### Calculated degree of spin polarisation near the Fermi level and net spin moment per atom of crystals of three elements

Calculations with BLYP, carried out in VASP 6.6.1, give the degree of spin polarisation near the Fermi level and net spin moment per atom of the 7 crystals of three elements listed below. Structural relaxation had already been done with PBEsol, and the calculations use those structures. No calculation is needed for the mean atomic mass, which is given by the formula.

| crystal | structure | degree of spin polarisation (%) | mean atomic mass (u) | net moment per atom (μB) |
|---|---|---|---|---|
| Fe4CoPt5 | P4/mmm | 43.66 | 125.8 | 1.5 |
| MnFeF6 | R-3 | 43.20 | 28.1 | 0.9 |
| Fe3Cu3Sb2 | P-4m2 | 45.49 | 75.2 | 0.8 |
| Fe2TeSe | P-6m2 | 15.89 | 79.6 | 0.8 |
| LaMn2Si2 | I4/mmm | 3.18 | 61.0 | 0.7 |
| Li2MnO2 | Immm | 100.00 | 20.2 | 0.6 |
| LaMnSi2 | Cmcm | 18.40 | 62.5 | 0.4 |

As far as this table shows, the degree of spin polarisation near the Fermi level cannot be told from the mean atomic mass. At one end of the range lies Li2MnO2, with a degree of spin polarisation near the Fermi level of 100.00 %. At the other lies LaMn2Si2, with 3.18 %.